### Calculated volume per atom and density of states near the Fermi level of crystals that contain carbon

Collected here are the volume per atom and density of states near the Fermi level of 9 crystals that contain carbon, as obtained from vdW-DF-cx calculations in VASP 6.6.1. Derived from the formula alone, the mean atomic mass is not a calculated result.

| crystal | structure | volume per atom (Å³) | DOS within 0.2 eV of the Fermi level (states/eV per atom) | mean atomic mass (u) |
|---|---|---|---|---|
| Hf2InC | R3m | 17.3 | 0.248 | 121.0 |
| Hf2InC | P6_3/mmc | 17.3 | 0.251 | 121.0 |
| Zr2Hf2CN3 | R-3m | 11.9 | 0.294 | 74.2 |
| Zr2AlC | P6_3/mmc | 17.1 | 0.334 | 55.4 |
| Ta3WC4 | Pmmm | 10.9 | 0.358 | 96.8 |
| Ti2GeC | P6_3/mmc | 13.2 | 0.402 | 45.1 |
| V2AlC | P6_3/mmc | 11.8 | 0.560 | 35.2 |
| VC | rock salt | 8.8 | 0.563 | 31.5 |
| Cr2AlC | P6_3/mmc | 10.9 | 0.816 | 35.7 |

Where the volume per atom is larger, the density of states near the Fermi level is mostly lower. V2AlC and Ta3WC4 run against this tendency: the volume per atom of V2AlC is larger (11.8 Å³ against 10.9 Å³), yet its density of states near the Fermi level is higher (0.560 states/eV per atom against 0.358 states/eV per atom). Averaged over the 3 crystals that contain hafnium, the volume per atom is 15.5 Å³. For the remaining crystals the mean is 12.1 Å³. For Zr2Hf2CN3, the volume per atom is 11.9 Å³ and the density of states near the Fermi level is 0.294 states/eV per atom. For V2AlC, the volume per atom is nearly the same at 11.8 Å³, while the density of states near the Fermi level is clearly different at 0.560 states/eV per atom.